Maximum zone-centre phonon frequency without LO shift, mean nearest-neighbour distance and minimum optical phonon frequency of crystals that contain phosphorus

The table lists the maximum zone-centre phonon frequency without LO shift, mean nearest-neighbour distance and minimum optical phonon frequency of 9 crystals that contain phosphorus, calculated with r2SCAN in GPAW.

| crystal | structure | max. phonon at Γ, no LO shift (cm⁻¹) | mean nearest-neighbour distance (Å) | min. optical phonon at Γ (cm⁻¹) |
|---|---|---|---|---|
| BaIn2P2 | P6_3/mmc | 270 | 2.770 | 34 |
| SrIn2P2 | P6_3/mmc | 286 | 2.724 | 37 |
| Li3P | P6_3/mmc | 492 | 2.485 | 132 |
| AlInAsP | Pmm2 | 400 | 2.456 | 85 |
| MgZnPI | P3m1 | 389 | 2.449 | 56 |
| Al2AsP | R3m | 421 | 2.396 | 96 |
| AlP | wurtzite | 438 | 2.372 | 112 |
| KAg2PS4 | I-42m | 523 | 2.337 | 35 |
| B4SbAsP2 | Pmm2 | 743 | 2.032 | 142 |

- Of all entries, BaIn2P2 has the largest mean nearest-neighbour distance, at 2.770 Å, and B4SbAsP2 the smallest mean nearest-neighbour distance, at 2.032 Å.
- In most cases, a crystal with a larger mean nearest-neighbour distance shows a lower maximum zone-centre phonon frequency without LO shift.
- Compare Li3P with MgZnPI: the mean nearest-neighbour distance is 2.485 Å for Li3P and 2.449 Å for MgZnPI, while the maximum zone-centre phonon frequency without LO shift is 492 cm⁻¹ and 389 cm⁻¹. So the crystal with the larger mean nearest-neighbour distance here has the higher maximum zone-centre phonon frequency without LO shift.

Some of these crystals exist only on paper, and calculations like these cannot show whether all of them can be made.